For this comparison I took 12 single layers and calculated their energy above the bulk and minimum direct gap with r2SCAN+D3(BJ)-ATM, using the unnamed code.

```json
[
  {"crystal": "Be2PI", "energy above the bulk (J/m²)": 0.295, "minimum direct gap (eV)": 3.1},
  {"crystal": "ZnH2O2", "energy above the bulk (J/m²)": 0.555, "minimum direct gap (eV)": 2.9},
  {"crystal": "GeBiTe3", "energy above the bulk (J/m²)": 0.231, "minimum direct gap (eV)": 1.7},
  {"crystal": "CaBiS2F", "energy above the bulk (J/m²)": 0.509, "minimum direct gap (eV)": 1.0},
  {"crystal": "InSe", "energy above the bulk (J/m²)": 0.213, "minimum direct gap (eV)": 2.1},
  {"crystal": "GaTeCl", "energy above the bulk (J/m²)": 0.209, "minimum direct gap (eV)": 2.9},
  {"crystal": "PtTeSe", "energy above the bulk (J/m²)": 0.406, "minimum direct gap (eV)": 1.5},
  {"crystal": "ZrHf2Se6", "energy above the bulk (J/m²)": 0.272, "minimum direct gap (eV)": 1.7},
  {"crystal": "Bi2Sb2Te3Se3", "energy above the bulk (J/m²)": 0.255, "minimum direct gap (eV)": 1.4},
  {"crystal": "CdMoTeO6", "energy above the bulk (J/m²)": 0.481, "minimum direct gap (eV)": 3.7},
  {"crystal": "Sn4Se5S3", "energy above the bulk (J/m²)": 0.238, "minimum direct gap (eV)": 1.2},
  {"crystal": "Sn4Se7S", "energy above the bulk (J/m²)": 0.242, "minimum direct gap (eV)": 1.2}
]
```

I looked for a link between the minimum direct gap and the energy above the bulk in these crystals and did not find a clear one. The 6 crystals that contain selenium have a mean energy above the bulk of 0.271 J/m², the others one of 0.380 J/m². If I sort the table by energy above the bulk, ZnH2O2 comes out on top at 0.555 J/m² and GaTeCl at the bottom at 0.209 J/m².